Antimony vacancies: defect formation energy, maximum shift of a host atom and outward shift of the neighbours

The table lists 11 antimony vacancies with their defect formation energy, maximum shift of a host atom and outward shift of the neighbours. All values were calculated with r2SCAN in VASP.

| crystal | crystal structure | defect | defect formation energy (eV) | max. shift of a host atom (Å) | mean outward shift of neighbours (Å) |
|---|---|---|---|---|---|
| PbSb2O6 | P-31m | Sb vacancy, cell of 26 atoms | 12.554 | 0.307 | 0.24 |
| YNiSb | half-Heusler | Sb vacancy, cell of 23 atoms | 4.623 | 0.161 | 0.16 |
| AlGa5Sb6 | P3m1 | Sb vacancy (site 5 of 6), cell of 35 atoms | 3.651 | 0.794 | −0.51 |
| RuSb2 | Pnnm | Sb vacancy, cell of 23 atoms | 3.290 | 0.299 | 0.08 |
| Al4SbAs2P | Pmm2 | Sb vacancy, cell of 31 atoms | 3.216 | 0.629 | −0.25 |
| AlGa2Sb3 | Pm | Sb vacancy (site 4 of 6), cell of 23 atoms | 3.193 | 0.515 | −0.18 |
| Ga2SbAs | P-4m2 | Sb vacancy, cell of 31 atoms | 2.721 | 0.695 | −0.48 |
| Ga2InBi2Sb | P3m1 | Sb vacancy, cell of 23 atoms | 2.417 | 0.813 | −0.35 |
| BiSbSe3 | – | Sb vacancy, sheet, cell of 34 atoms | 2.205 | 0.220 | 0.04 |
| PdSbSe | P2_13 | Sb vacancy, cell of 23 atoms | 1.870 | 0.071 | 0.04 |
| Ga2In3Sb2As3 | R3m | Sb vacancy (next to 4 In), cell of 29 atoms | 1.643 | 0.572 | −0.33 |

Of all the crystals here, the Sb vacancy in PbSb2O6 has the largest outward shift of the neighbours: 0.24 Å. At the other end sits the Sb vacancy in AlGa5Sb6, with −0.51 Å. On the whole, a crystal with a larger outward shift of the neighbours has a smaller maximum shift of a host atom. This is a tendency, not a law. Compare the Sb vacancy in PbSb2O6 and the Sb vacancy in PdSbSe. The Sb vacancy in PbSb2O6 has the larger outward shift of the neighbours, 0.24 Å against 0.04 Å. But its maximum shift of a host atom, 0.307 Å, is larger than the 0.071 Å of the Sb vacancy in PdSbSe. Take the averages. The 5 crystals that contain gallium come to −0.37 Å in outward shift of the neighbours, and the rest to 0.05 Å.

All defects here are neutral. Atoms are exchanged with the pure elements when computing their energies.